**Table of minimum direct gap, mean nearest-neighbour distance and density for crystals of three elements**

The table lists the minimum direct gap, mean nearest-neighbour distance and density of 11 crystals of three elements, calculated with optB88-vdW in CP2K. The mean atomic mass is given by the composition and needs no calculation.

| crystal | structure | mean atomic mass (u) | minimum direct gap (eV) | mean nearest-neighbour distance (Å) | density (g/cm³) |
|---|---|---|---|---|---|
| GeSnTe2 | Pmn2_1 | 112 | 0.5 | 2.9111 | 5.68 |
| CaCd2As2 | P-3m1 | 83 | 0.2 | 2.8208 | 5.52 |
| SnSeS | P2/m | 77 | 0.7 | 2.6842 | 4.99 |
| Sn3Se2S4 | P-3m1 | 71 | 0.6 | 2.6841 | 4.77 |
| PtTeS | F-43m | 118 | 0.8 | 2.5309 | 7.64 |
| Cs2PtC2 | P-3m1 | 97 | 1.3 | 2.2457 | 5.41 |
| SrSnO3 | I4/mcm | 51 | 1.6 | 2.1881 | 6.15 |
| KBrF4 | I4/mcm | 32 | 3.0 | 2.0840 | 3.05 |
| K2PtH4 | I4/mmm | 40 | 2.6 | 1.9946 | 3.68 |
| TiGeO4 | Cmmm | 31 | 1.2 | 1.9344 | 4.97 |
| Li2PtH6 | Fm-3m | 24 | 4.5 | 1.8088 | 4.76 |

As a tendency, the mean nearest-neighbour distance and the minimum direct gap move in opposite directions. An exception appears when SrSnO3 is compared with TiGeO4. With a mean nearest-neighbour distance of 2.1881 Å against 1.9344 Å, SrSnO3 has the larger mean nearest-neighbour distance, while its minimum direct gap (1.6 eV) is larger than that of TiGeO4 (1.2 eV). For the 4 crystals that contain platinum, the mean minimum direct gap is 2.3 eV, against 1.1 eV for the rest.